Here we consider 15 crystals of space group P4/mmm and report their Debye temperature, longitudinal speed of sound, volume per atom and shear modulus, which were calculated at the PET-MAD-S 1.6 level with UPET.

```
crystal	elastic Debye temperature (K)	longitudinal speed of sound (km/s)	volume per atom (Å³)	shear modulus (GPa)
Cs2GeSnI6	134.6	2.56	45.1	9
ThSc	187.7	3.17	28.6	24
SnPbSe2	199.8	3.37	28.5	24
HfTeF2	294.1	4.73	24.0	39
CaMgS2	507.7	7.06	20.6	46
TaNb	168.2	3.44	18.2	21
AuPd	207.4	3.53	16.3	38
AgPd	254.5	4.00	16.1	41
TiNbAl6	630.0	7.64	15.7	93
TiNbAl5Cu	573.6	7.08	15.3	86
TiAl6W	543.0	6.69	15.1	90
TiIr2W	315.1	4.58	15.0	93
Ba2InSbO6	461.9	5.87	14.5	81
NbCu2Pt	227.5	4.25	14.4	32
V2PC	651.0	8.26	11.5	102
```

Of all entries, V2PC shows the highest shear modulus and Cs2GeSnI6 the lowest. Crystals with a higher shear modulus tend to have a higher Debye temperature as well. Among the departures from this tendency is TiIr2W. Its shear modulus of 93 GPa exceeds the 86 GPa of TiNbAl5Cu, whereas its Debye temperature (315.1 K) is lower than the 573.6 K found for TiNbAl5Cu.